**Maximum zone-centre phonon frequency without LO shift, elastic constant C11, bulk modulus and elastic constant C33 of crystals of space group R-3m that contain arsenic**

The following table brings together 11 crystals of space group R-3m that contain arsenic, with maximum zone-centre phonon frequency without LO shift, elastic constant C11, bulk modulus and elastic constant C33 for each, as calculated with MACE-MPA-0 in the program MACE.

| crystal | max. phonon at Γ, no LO shift (cm⁻¹) | C11 (GPa) | bulk modulus (GPa) | C33 (GPa) |
|---|---|---|---|---|
| AuAsO2 | 479.68 | 112.9 | 89 | 181.07 |
| Sc2AsSe | 211.18 | 137.5 | 72 | 118.99 |
| Cd6Sb3As | 143.39 | 38.4 | 34 | 49.58 |
| Ge3Sn3As8 | 189.96 | 70.7 | 53 | 74.06 |
| Zr5As3C2 | 504.78 | 270.2 | 151 | 201.75 |
| Mg6Sb3As | 261.69 | 61.7 | 41 | 83.16 |
| Al2FeCoAs2 | 257.92 | 129.6 | 82 | 115.40 |
| Hf2InFe4As | 229.42 | 214.0 | 133 | 249.06 |
| Al6As2C3 | 767.78 | 149.2 | 109 | 211.38 |
| In4AsP3 | 231.11 | 117.4 | 75 | 107.50 |
| KAsO2 | 366.85 | 166.9 | 80 | 119.14 |

In most cases, the crystals with the higher maximum zone-centre phonon frequency without LO shift are also the ones with the higher bulk modulus. KAsO2 and Hf2InFe4As go against the tendency: KAsO2 has the higher maximum zone-centre phonon frequency without LO shift of the two (366.85 cm⁻¹ against 229.42 cm⁻¹), while its bulk modulus is lower (80 GPa against 133 GPa). Hf2InFe4As and In4AsP3 are almost identical in maximum zone-centre phonon frequency without LO shift, at 229.42 cm⁻¹ and 231.11 cm⁻¹, yet their bulk modulus differs clearly: 133 GPa against 75 GPa. The maximum zone-centre phonon frequency without LO shift spans a range from 143.39 cm⁻¹ for Cd6Sb3As up to 767.78 cm⁻¹ for Al6As2C3.